Listed below are 16 point defects in crystals that contain indium with their defect formation energy and outward shift of the neighbours, as calculated with PBE in GPAW.

```json
[
  {"crystal": "Ba4In2Te2S5", "crystal structure": "P4/mbm", "defect": "S-on-Te antisite, cell of 26 atoms", "defect formation energy (eV)": -0.30, "mean outward shift of neighbours (Å)": -0.06},
  {"crystal": "In6Sb2As3P", "crystal structure": "P3m1", "defect": "P-on-As antisite (site 3 of 3), cell of 36 atoms", "defect formation energy (eV)": 0.07, "mean outward shift of neighbours (Å)": -0.07},
  {"crystal": "GaInTeSe", "crystal structure": "–", "defect": "Te-on-Se antisite, sheet, cell of 36 atoms", "defect formation energy (eV)": 0.41, "mean outward shift of neighbours (Å)": 0.04},
  {"crystal": "Ga2InAu2", "crystal structure": "P6_3/mmc", "defect": "Au-on-In antisite, cell of 30 atoms", "defect formation energy (eV)": 0.65, "mean outward shift of neighbours (Å)": 0.00},
  {"crystal": "Nb2InC", "crystal structure": "P6_3/mmc", "defect": "Nb-on-In antisite, cell of 32 atoms", "defect formation energy (eV)": 0.67, "mean outward shift of neighbours (Å)": -0.01},
  {"crystal": "Al2In4Sb3As3", "crystal structure": "Cm", "defect": "Sb-on-Al antisite (next to 3 As and 1 Sb), cell of 24 atoms", "defect formation energy (eV)": 1.47, "mean outward shift of neighbours (Å)": 0.20},
  {"crystal": "AlGaIn2As4", "crystal structure": "Pmm2", "defect": "As-on-In antisite, cell of 32 atoms", "defect formation energy (eV)": 1.57, "mean outward shift of neighbours (Å)": -0.01},
  {"crystal": "AlGaInAs3", "crystal structure": "P3m1", "defect": "As-on-Ga antisite, cell of 24 atoms", "defect formation energy (eV)": 1.73, "mean outward shift of neighbours (Å)": 0.09},
  {"crystal": "Y2ScInN4", "crystal structure": "I-4m2", "defect": "N vacancy (next to 2 In, 1 Sc and 3 Y), cell of 31 atoms", "defect formation energy (eV)": 1.88, "mean outward shift of neighbours (Å)": 0.03},
  {"crystal": "KInBr2", "crystal structure": "P-3m1", "defect": "In-on-K antisite, cell of 36 atoms", "defect formation energy (eV)": 2.15, "mean outward shift of neighbours (Å)": 0.00},
  {"crystal": "InP", "crystal structure": "zinc blende", "defect": "In-on-P antisite, cell of 32 atoms", "defect formation energy (eV)": 2.18, "mean outward shift of neighbours (Å)": 0.17},
  {"crystal": "GaInSe2", "crystal structure": "–", "defect": "Ga vacancy, sheet, cell of 31 atoms", "defect formation energy (eV)": 2.37, "mean outward shift of neighbours (Å)": -0.61},
  {"crystal": "ScAlInN3", "crystal structure": "P3m1", "defect": "N vacancy (next to 3 In and 3 Sc), cell of 23 atoms", "defect formation energy (eV)": 2.49, "mean outward shift of neighbours (Å)": 0.00},
  {"crystal": "Al2In4AsP5", "crystal structure": "Pm", "defect": "P vacancy (site 4 of 5), cell of 23 atoms", "defect formation energy (eV)": 2.81, "mean outward shift of neighbours (Å)": -0.17},
  {"crystal": "AlIn3P4", "crystal structure": "P-43m", "defect": "Al-on-P antisite, cell of 32 atoms", "defect formation energy (eV)": 3.13, "mean outward shift of neighbours (Å)": 0.09},
  {"crystal": "In2AsP", "crystal structure": "R3m", "defect": "In vacancy (next to 1 As and 3 P), cell of 27 atoms", "defect formation energy (eV)": 3.96, "mean outward shift of neighbours (Å)": -0.20}
]
```

The Sb-on-Al antisite in Al2In4Sb3As3 showed the largest outward shift of the neighbours in the table (0.20 Å), while the smallest outward shift of the neighbours, -0.61 Å, was found for the Ga vacancy in GaInSe2. The defect formation energy of a crystal here gave no useful indication of its outward shift of the neighbours.